Table of volume per atom and density for crystals with the diamond structure

The table holds calculated volume per atom and density. It covers 16 crystals with the diamond structure. The method is r2SCAN, and the program is the unnamed code.

```
crystal  volume per atom (Å³)  density (g/cm³)
Bi                       47.4              7.3
Pb                       42.0              8.2
La                       36.8              6.3
In                       36.1              5.3
Cl                       32.9              1.8
Se                       31.1              4.2
Au                       28.0             11.7
Ta                       27.8             10.8
Al                       27.4              1.6
Ga                       24.1              4.8
Mo                       22.5              7.1
Ti                       21.5              3.7
Os                       21.0             15.0
Rh                       20.3              8.4
P                        19.9              2.6
Fe                       13.9              6.7
```

The volume per atom ranges from 13.9 Å³ for Fe to 47.4 Å³ for Bi. No clear trend links volume per atom and density in these data. The relation used here is simple. Density equals mean atomic mass over volume per atom. For u and Å³, the conversion factor to g/cm³ is 1.6605. Ta and Al are close in volume per atom (27.8 Å³ and 27.4 Å³). They are far apart in density (10.8 g/cm³ and 1.6 g/cm³).